Calculated bulk modulus, longitudinal speed of sound, heat capacity at 300 K and effective hole mass of crystals that contain copper

Below are 6 crystals that contain copper. Their bulk modulus, longitudinal speed of sound, heat capacity at 300 K and effective hole mass were calculated with PBEsol. The program was Quantum ESPRESSO 7.5.

| crystal | bulk modulus (GPa) | longitudinal speed of sound (km/s) | isobaric heat capacity at 300 K (J/(K·mol of atoms)) | hole mass (mₑ) |
|---|---|---|---|---|
| BaCuSF (P4/nmm) | 70.1 | 4.449 | 24.37 | 0.87 |
| Cu4I3Cl (P-43m) | 51.2 | 3.527 | 24.56 | 0.42 |
| CuPN2 (I-42d) | 228.9 | 8.280 | 16.25 | 1.72 |
| LaCuO2 (R-3m) | 111.1 | 5.167 | 20.98 | 1.27 |
| CuI (wurtzite) | 50.0 | 3.449 | 24.63 | 0.43 |
| CuBr (wurtzite) | 55.9 | 3.631 | 24.34 | 0.41 |

No crystal in the table has an effective hole mass above that of CuPN2, which is 1.72 mₑ. No crystal has one below that of CuBr, which is 0.41 mₑ. As a rule, a higher longitudinal speed of sound goes with a larger effective hole mass in this table. Compare CuBr with CuI. CuBr has a longitudinal speed of sound of 3.631 km/s, CuI one of 3.449 km/s. Still, CuBr has a smaller effective hole mass, with 0.41 mₑ against 0.43 mₑ.